Using UPET 0.3.1 at the PET-MAD-S 1.6 level, the elastic constant C11 and elastic constant C33 were obtained for 17 crystals of three elements. They are listed below.

| crystal | C11 (GPa) | C33 (GPa) |
|---|---|---|
| SiSnP2 (I-42d) | 103 | 49.89 |
| MgAgP (P4/nmm) | 136 | 128.23 |
| Na6PN (P-6m2) | 37 | 83.01 |
| Cu4BrCl3 (P3m1) | 71 | 89.00 |
| Mg5TeS4 (I-4m2) | 87 | 64.92 |
| Sn3Te2S (I4/mmm) | 69 | 106.06 |
| InAlN2 (P4/nmm) | 437 | 278.96 |
| YPd3Ge (P4mm) | 166 | 182.12 |
| Ge3SeS2 (P-3m1) | 103 | 86.71 |
| HfSi4C5 (P3m1) | 404 | 466.56 |
| Sc2PCl3 (P4/mmm) | 152 | 201.58 |
| YTaC2 (R-3m) | 359 | 375.67 |
| Sc2PBr3 (P4/mmm) | 138 | 169.20 |
| Ta2NbN3 (P-6) | 475 | 597.88 |
| CuAsN2 (I-42d) | 222 | 242.58 |
| Ba2MgF6 (P-3m1) | 67 | 93.82 |
| In5As4P (I-4m2) | 96 | 78.07 |

Where the elastic constant C11 is higher, the elastic constant C33 is mostly higher too. The tendency does not hold for SiSnP2 and Ba2MgF6. Although SiSnP2 has the higher elastic constant C11 of the two (103 GPa, 67 GPa), its elastic constant C33 of 49.89 GPa is lower than the 93.82 GPa of Ba2MgF6.